## Results for films with (11-20) faces: minimum direct gap, ionisation energy and electron affinity

We calculated the minimum direct gap, ionisation energy and electron affinity of 11 films with (11-20) faces with HSE06@PBE, using GPAW 26.7.0, and collected the results in this table. For the structures, we relied on a prior relaxation with PBEsol.

| crystal | crystal structure | film | minimum direct gap (eV) | ionisation energy (eV) | electron affinity (eV) |
|---|---|---|---|---|---|
| Zn2TeS(11-20) | R3m | 8.1 Å | 2.750 | 6.002 | 3.3 |
| GaAlAs2(11-20) | P3m1 | 12.0 Å | 2.034 | 5.565 | 3.8 |
| GaInP2(11-20) | R3m | 6.0 Å | 1.327 | 5.679 | 4.6 |
| CaPbS2(11-20) | R-3m | 6.1 Å | 0.984 | 4.253 | 3.3 |
| Ga2AsP(11-20) | R3m | 3.9 Å | 2.628 | 5.794 | 3.4 |
| ZnCdSe2(11-20) | R3m | 10.3 Å | 2.339 | 6.248 | 3.9 |
| AlBN2(11-20) | R3m | 5.7 Å | 4.128 | 6.204 | 2.3 |
| SiGe(11-20) | R-3m | 7.9 Å, H-capped | 1.815 | 4.927 | 3.1 |
| BaTaSbO6(11-20) | P312 | 8.1 Å | 4.178 | 8.540 | 4.4 |
| Si3Ge(11-20) | R3m | 11.6 Å, H-capped | 1.545 | 4.915 | 3.4 |
| MgSiN2(11-20) | P3m1 | 10.8 Å | 2.988 | 5.486 | 2.5 |

The minimum direct gap ranges from 0.984 eV for CaPbS2(11-20) up to 4.178 eV for BaTaSbO6(11-20). Crystals with a larger minimum direct gap tend to have a higher ionisation energy as well. Not every pair fits. The minimum direct gap of MgSiN2(11-20) is larger than that of ZnCdSe2(11-20) (2.988 eV against 2.339 eV), and still the ionisation energy of MgSiN2(11-20) is lower (5.486 eV against 6.248 eV). AlBN2(11-20) and BaTaSbO6(11-20) nearly match in minimum direct gap (4.128 eV and 4.178 eV), while their values of ionisation energy, 6.204 eV and 8.540 eV, are clearly apart.